Computed density and mean nearest-neighbour distance, crystals of space group P4/nmm

This table holds the density and mean nearest-neighbour distance of 12 crystals of space group P4/nmm, calculated with r2SCAN in VASP 6.6.1.

```
crystal,density (g/cm³),mean nearest-neighbour distance (Å)
ThSbTe,8.80,3.24
ThAsTe,8.69,3.12
ThPTe,8.12,3.05
TiHg,10.95,2.86
NbW,13.64,2.78
ThCu2Pb2,11.55,2.75
WMo,14.68,2.74
TiAu,12.05,2.72
CaCuAs,5.08,2.71
SrSbP,4.58,2.66
CoPdGe,9.72,2.40
HgHF,9.97,2.25
```

ThSbTe has the largest mean nearest-neighbour distance in the table, 3.24 Å, and HgHF has the smallest mean nearest-neighbour distance, 2.25 Å. The mean nearest-neighbour distance and the density do not appear to be related in any clear way here. I find a steady increase in mean nearest-neighbour distance when one element moves down its group: ThPTe 3.05 Å, ThAsTe 3.12 Å, ThSbTe 3.24 Å.